# Crystals of space group Pmm2: calculated mean nearest-neighbour distance, minimum optical phonon frequency, Young's modulus and transverse speed of sound

The table lists the mean nearest-neighbour distance, minimum optical phonon frequency, Young's modulus and transverse speed of sound of 11 crystals of space group Pmm2, calculated with MACE-MPA-0 in MACE 0.3.16.

```
crystal,mean nearest-neighbour distance (Å),min. optical phonon at Γ (cm⁻¹),Young's modulus (GPa),transverse speed of sound (km/s)
CrMoN2,2.0905,170,424.75,4.519
NbMoN2,2.1954,176,409.66,4.237
TaMoN2,2.2031,144,420.98,3.617
Ni2SiGe,2.3744,117,147.08,2.735
Al4Ni2PtIr,2.5149,59,143.60,2.323
Fe2Co3Ni2Pd,2.5183,120,221.89,3.098
SiGe2Pb,2.5184,56,51.68,1.809
TaAlCo5Ru,2.5333,89,202.88,2.731
GaIn3SbAs3,2.6304,47,54.85,1.982
Mn2FePd4Pt,2.6929,89,170.54,2.431
In2NiCuAg4,2.8173,49,62.45,1.545
```

The mean nearest-neighbour distance ranges from 2.0905 Å for CrMoN2 to 2.8173 Å for In2NiCuAg4. In most cases, the mean nearest-neighbour distance is smaller where the transverse speed of sound is higher. Comparing Mn2FePd4Pt with SiGe2Pb gives a counterexample. The transverse speed of sound of Mn2FePd4Pt (2.431 km/s) exceeds that of SiGe2Pb (1.809 km/s), while the mean nearest-neighbour distance of Mn2FePd4Pt (2.6929 Å) is larger than that of SiGe2Pb (2.5184 Å). Another exception is found in TaAlCo5Ru relative to Al4Ni2PtIr: the transverse speed of sound is higher for TaAlCo5Ru (2.731 km/s versus 2.323 km/s), whereas the mean nearest-neighbour distance is larger for TaAlCo5Ru (2.5333 Å versus 2.5149 Å).

It should be kept in mind that such calculations do not show whether every crystal listed can be made. Some have so far been described only on paper.